Density and volume per atom of crystals of space group R-3

This table brings together 10 crystals of space group R-3 and their density and volume per atom. The numbers come from SevenNet-l3i5 calculations run in SevenNet. The mean atomic mass is fixed by the formula, so it is not a calculated result like the rest.

```
crystal     mean atomic mass (u)  density (g/cm³)  volume per atom (Å³)
Li16Nb2N8O                 15.74            2.653                 9.850
CoSnO3                     45.13            6.348                11.805
SrSnB2O6                   32.39            4.362                12.332
Ca2ScRuO6                  32.22            4.324                12.372
La2TiFeO6                  47.75            6.248                12.690
ZrMnO3                     38.83            5.046                12.780
NaLa2FeO6                  45.26            5.785                12.992
KNbO3                      36.00            3.765                15.879
La2CoNiSe6                 86.93            6.716                21.494
La3Pt2                    161.38            9.549                28.064
```

If you sort the crystals by mean atomic mass, the volume per atom generally climbs along with it, if not at every single step. Not every crystal fits, though. La2TiFeO6 has a higher mean atomic mass than KNbO3 (47.75 u against 36.00 u), yet a smaller volume per atom (12.690 Å³ against 15.879 Å³).

These results do not show whether each crystal can be made. Some of them exist only on paper so far.